The numbers below are calculated, not measured: maximum atomic spin moment and density of states near the Fermi level for 11 point defects in crystals that contain vanadium, obtained with PBE+D3(BJ) in GPAW 26.7.0.

```json
[
  {"crystal": "TiVI6", "crystal structure": "P-31m", "defect": "I vacancy, cell of 23 atoms", "max. spin moment of an atom (μB)": 2.2, "DOS within 0.4 eV of the Fermi level (states/eV per atom)": 0.701},
  {"crystal": "VBiSe4", "crystal structure": "P-6m2", "defect": "Pb-doped, cell of 24 atoms", "max. spin moment of an atom (μB)": 1.0, "DOS within 0.4 eV of the Fermi level (states/eV per atom)": 0.623},
  {"crystal": "VWS4", "crystal structure": "P-6m2", "defect": "Fe-doped, cell of 24 atoms", "max. spin moment of an atom (μB)": 1.3, "DOS within 0.4 eV of the Fermi level (states/eV per atom)": 0.447},
  {"crystal": "NbVSe4", "crystal structure": "P-6m2", "defect": "Mo-doped, cell of 24 atoms", "max. spin moment of an atom (μB)": 0.8, "DOS within 0.4 eV of the Fermi level (states/eV per atom)": 0.544},
  {"crystal": "V2TeS3", "crystal structure": "P3m1", "defect": "S-on-Te antisite, cell of 24 atoms", "max. spin moment of an atom (μB)": 0.8, "DOS within 0.4 eV of the Fermi level (states/eV per atom)": 0.557},
  {"crystal": "VWSe2S2", "crystal structure": "P-6m2", "defect": "Bi-doped, cell of 24 atoms", "max. spin moment of an atom (μB)": 0.2, "DOS within 0.4 eV of the Fermi level (states/eV per atom)": 0.377},
  {"crystal": "VCrS4", "crystal structure": "P-6m2", "defect": "S vacancy (next to 3 V), cell of 23 atoms", "max. spin moment of an atom (μB)": 0.0, "DOS within 0.4 eV of the Fermi level (states/eV per atom)": 0.285},
  {"crystal": "VMoSe4", "crystal structure": "P-6m2", "defect": "Bi-doped, cell of 24 atoms", "max. spin moment of an atom (μB)": 0.8, "DOS within 0.4 eV of the Fermi level (states/eV per atom)": 0.542},
  {"crystal": "NbVW2S8", "crystal structure": "P3m1", "defect": "S-on-W antisite (site 2 of 2), cell of 36 atoms", "max. spin moment of an atom (μB)": 0.7, "DOS within 0.4 eV of the Fermi level (states/eV per atom)": 0.378},
  {"crystal": "VW2MoS8", "crystal structure": "P3m1", "defect": "3.12% Sb", "max. spin moment of an atom (μB)": 0.7, "DOS within 0.4 eV of the Fermi level (states/eV per atom)": 0.246},
  {"crystal": "VSbS4", "crystal structure": "P-6m2", "defect": "Ge-doped, cell of 24 atoms", "max. spin moment of an atom (μB)": 0.5, "DOS within 0.4 eV of the Fermi level (states/eV per atom)": 0.538}
]
```

Looking down the columns, crystals with a higher density of states near the Fermi level usually also show a larger maximum atomic spin moment. For Mo-doped NbVSe4 and Fe-doped VWS4, the density of states near the Fermi level is 0.544 states/eV per atom and 0.447 states/eV per atom, and the maximum atomic spin moment is 0.8 μB and 1.3 μB. Here the crystal with the higher density of states near the Fermi level has the smaller maximum atomic spin moment, against the tendency. A further case is Bi-doped VWSe2S2 against VW2MoS8 with 3.12% Sb. With 0.377 states/eV per atom against 0.246 states/eV per atom, Bi-doped VWSe2S2 has the higher density of states near the Fermi level, but its maximum atomic spin moment is smaller: 0.2 μB against 0.7 μB. Averaged over the 7 crystals that contain sulfur, the density of states near the Fermi level comes to 0.404 states/eV per atom, compared with 0.603 states/eV per atom for the remaining ones. The highest density of states near the Fermi level in the table belongs to the I vacancy in TiVI6 (0.701 states/eV per atom). The lowest belongs to VW2MoS8 with 3.12% Sb (0.246 states/eV per atom).